We calculated the shear modulus and Poisson's ratio of 9 crystals of space group R-3m that contain boron with PET-OMAD-S as implemented in UPET 0.3.1, and the table that follows reports the values obtained.

| crystal | shear modulus (GPa) | Poisson's ratio |
|---|---|---|
| Zr2TiB6 | 211.94 | 0.15 |
| Ta2VB6 | 208.88 | 0.18 |
| NbV2B6 | 201.74 | 0.18 |
| Sc2TiB6 | 200.97 | 0.12 |
| Sc2ZrB6 | 191.22 | 0.13 |
| VMo2B6 | 187.04 | 0.20 |
| TiMo2B6 | 175.49 | 0.21 |
| Si2B13 | 90.85 | 0.23 |
| HfTiB2 | 78.01 | 0.28 |

Within the table, Zr2TiB6 has the highest shear modulus, at 211.94 GPa, while HfTiB2 has the lowest, at 78.01 GPa. As a rule, though not without exceptions, the crystals with a higher shear modulus are those with a lower Poisson's ratio. One pair that departs from this trend is Ta2VB6 and Sc2ZrB6. Although the shear modulus of Ta2VB6 is higher (208.88 GPa compared with 191.22 GPa), its Poisson's ratio of 0.18 is higher than the 0.13 found for Sc2ZrB6.